Films that contain gallium: mean nearest-neighbour distance, electron affinity, ionisation energy and band gap

The table below lists mean nearest-neighbour distance, electron affinity, ionisation energy and band gap for 12 films that contain gallium, calculated with LDA in GPAW.

```json
[
  {"crystal": "RbGaF4(100)", "crystal structure": "I-4m2", "film": "7.4 Å", "mean nearest-neighbour distance (Å)": 1.9915, "electron affinity (eV)": 3.99, "ionisation energy (eV)": 8.97, "band gap (eV)": 4.980},
  {"crystal": "Ga2O3(0001)", "crystal structure": "R-3c", "film": "4.5 Å", "mean nearest-neighbour distance (Å)": 1.8452, "electron affinity (eV)": 4.21, "ionisation energy (eV)": 6.49, "band gap (eV)": 2.282},
  {"crystal": "AgGaS2(110)", "crystal structure": "I-42d", "film": "7.9 Å", "mean nearest-neighbour distance (Å)": 2.2889, "electron affinity (eV)": 4.47, "ionisation energy (eV)": 6.13, "band gap (eV)": 1.664},
  {"crystal": "GaAlP2(100)", "crystal structure": "Pmn2_1", "film": "7.7 Å", "mean nearest-neighbour distance (Å)": 2.3155, "electron affinity (eV)": 4.10, "ionisation energy (eV)": 5.89, "band gap (eV)": 1.787},
  {"crystal": "GaAlAs2(010)", "crystal structure": "Cm", "film": "4.0 Å", "mean nearest-neighbour distance (Å)": 2.3824, "electron affinity (eV)": 3.98, "ionisation energy (eV)": 5.84, "band gap (eV)": 1.851},
  {"crystal": "Al2GaAsP2(11-20)", "crystal structure": "P3m1", "film": "7.8 Å", "mean nearest-neighbour distance (Å)": 2.3427, "electron affinity (eV)": 4.52, "ionisation energy (eV)": 5.67, "band gap (eV)": 1.150},
  {"crystal": "Ga2AsP(11-20)", "crystal structure": "P3m1", "film": "7.8 Å", "mean nearest-neighbour distance (Å)": 2.3462, "electron affinity (eV)": 4.09, "ionisation energy (eV)": 5.56, "band gap (eV)": 1.466},
  {"crystal": "GaCu2BSe4(100)", "crystal structure": "I-4", "film": "10.7 Å", "mean nearest-neighbour distance (Å)": 2.1457, "electron affinity (eV)": 5.27, "ionisation energy (eV)": 5.49, "band gap (eV)": 0.222},
  {"crystal": "GaCuSe2(110)", "crystal structure": "I-42d", "film": "7.8 Å", "mean nearest-neighbour distance (Å)": 2.3337, "electron affinity (eV)": 4.23, "ionisation energy (eV)": 5.33, "band gap (eV)": 1.103},
  {"crystal": "Ga3AsP2(010)", "crystal structure": "Imm2", "film": "11.7 Å", "mean nearest-neighbour distance (Å)": 2.3544, "electron affinity (eV)": 4.47, "ionisation energy (eV)": 5.32, "band gap (eV)": 0.845},
  {"crystal": "GaInSbAs(11-20)", "crystal structure": "R3m", "film": "4.3 Å", "mean nearest-neighbour distance (Å)": 2.5003, "electron affinity (eV)": 3.92, "ionisation energy (eV)": 5.24, "band gap (eV)": 1.314},
  {"crystal": "GaAs(110)", "crystal structure": "Pa-3", "film": "9.7 Å", "mean nearest-neighbour distance (Å)": 2.4192, "electron affinity (eV)": 4.55, "ionisation energy (eV)": 4.89, "band gap (eV)": 0.344}
]
```

At the top of the mean nearest-neighbour distance range is GaInSbAs(11-20) with 2.5003 Å. At the bottom is Ga2O3(0001) with 1.8452 Å. Crystals with a larger mean nearest-neighbour distance mostly have a lower ionisation energy. An exception: GaAlAs2(010) has a mean nearest-neighbour distance of 2.3824 Å against 2.3337 Å for GaCuSe2(110), so the larger value, but an ionisation energy of 5.84 eV against 5.33 eV, which is higher. The same deviation appears for GaAlP2(100) and GaCu2BSe4(100). With 2.3155 Å against 2.1457 Å, the mean nearest-neighbour distance of GaAlP2(100) is larger. Its ionisation energy, 5.89 eV, is nevertheless higher than that of GaCu2BSe4(100), 5.49 eV.